The table below lists the maximum gap near the Fermi level and distance to the site's neighbours of 10 point defects in crystals that contain germanium, which I calculated with PBEsol in GPAW.

```
crystal,crystal structure,defect,max. gap near the Fermi level (eV),mean distance to neighbours (Å)
Ge2TeSe,–,"25% Li, sheet",0.232,2.80
SiGe,P-6m2,"B-doped, cell of 36 atoms",0.252,2.11
Si2Ge,Cm,"Ga-doped, cell of 24 atoms",0.252,2.41
SiGe2,I-4m2,12.5% Sb,0.345,2.60
GeSe,–,"12.5% Al, sheet",0.403,2.55
Ti4Pt4SiGe3,Amm2,"Zr-doped, cell of 24 atoms",0.894,2.61
Si3Ge3As2P4,–,"25% S, sheet",1.266,2.33
Ge3N4,Fd-3m,"O-doped, cell of 28 atoms",1.612,2.06
Si3Ge3N8,R3,"In-doped, cell of 28 atoms",2.287,2.09
GeO2,P3_221,16.7% Al,3.082,1.76
```

The smallest distance to the site's neighbours belonged to GeO2 with 16.7% Al (1.76 Å) and the largest distance to the site's neighbours to Ge2TeSe with 25% Li (2.80 Å). Crystals with a larger maximum gap near the Fermi level mostly had a smaller distance to the site's neighbours. Zr-doped Ti4Pt4SiGe3 and B-doped SiGe did not fit this. The maximum gap near the Fermi level of Zr-doped Ti4Pt4SiGe3 was larger (0.894 eV against 0.252 eV), but its distance to the site's neighbours was larger, 2.61 Å against 2.11 Å.